For 6 carbon-doped crystals we calculated the maximum gap near the Fermi level and substitution energy with LDA, using CP2K 2026.2, and the results are collected in the table below.

| crystal | crystal structure | defect | max. gap near the Fermi level (eV) | substitution energy (eV) |
|---|---|---|---|---|
| Si2GeN4 | P2_1/m | C-doped, cell of 28 atoms | 2.768 | 4.31 |
| AlGaB2N4 | P3m1 | C-doped, cell of 32 atoms | 2.677 | 4.19 |
| ScAlInN3 | P3m1 | C-doped, cell of 24 atoms | 1.320 | 4.58 |
| Ca3BN3 | P4/mmm | C-doped, cell of 28 atoms | 1.167 | 3.83 |
| CaCd2P2 | P-3m1 | C-doped, cell of 30 atoms | 0.789 | 3.98 |
| BSb | zinc blende | C-doped, cell of 54 atoms | 0.367 | 2.62 |

At one end of the range sits C-doped Si2GeN4, whose maximum gap near the Fermi level is 2.768 eV, and at the other end sits C-doped BSb, with 0.367 eV. The substitution energy and the maximum gap near the Fermi level broadly rise together: a higher substitution energy usually comes with a larger maximum gap near the Fermi level. C-doped ScAlInN3 and C-doped Si2GeN4 go against this tendency: with a substitution energy of 4.58 eV, C-doped ScAlInN3 exceeds C-doped Si2GeN4 (4.31 eV) in this respect, yet its maximum gap near the Fermi level, 1.320 eV, is smaller than that of C-doped Si2GeN4, 2.768 eV. Defect energies are given for neutral defects, with the pure elements as the source and sink of atoms.